Calculated volume per atom, minimum direct gap and density of crystals that contain boron

Listed below are 13 crystals that contain boron with their volume per atom, minimum direct gap and density, as obtained from r2SCAN calculations in VASP 6.6.1. Mean atomic mass: obtained from the formula, not computed.

```
crystal,structure,volume per atom (Å³),minimum direct gap (eV),density (g/cm³),mean atomic mass (u)
Al2BN3,I-4m2,8.8,3.843,3.3,18
YAlBN3,P3m1,11.2,2.357,4.2,28
KBH4,F-43m,12.1,6.798,1.2,9
B3As2P,Imm2,13.0,2.054,4.5,36
B3SbP2,Imm2,13.5,0.981,4.4,36
B3SbAs2,Imm2,15.1,1.569,5.6,51
AlB3As4,P-43m,16.0,1.126,4.7,45
GaBAs2,R3m,18.1,0.602,5.3,58
In2B3As5,Imm2,18.7,0.471,5.7,64
Al3BAs2P2,Pm,19.2,0.976,3.3,38
GaBSbP,R3m,19.3,1.415,5.0,58
In2BP3,Imm2,20.2,0.863,4.6,56
BPSe4,I-4,23.2,1.925,4.3,60
```

- The density is highest for In2B3As5 (5.7 g/cm³) and lowest for KBH4 (1.2 g/cm³).
- Crystals with a higher density tend to have a higher mean atomic mass.
- An exception is B3SbAs2: its density is higher than that of BPSe4 (5.6 g/cm³ against 4.3 g/cm³), but its mean atomic mass is lower (51 u against 60 u).
- BPSe4 is less dense than B3SbAs2 although its atoms are heavier. The reason is the volume per atom: 23.2 Å³ for BPSe4 against 15.1 Å³ for B3SbAs2.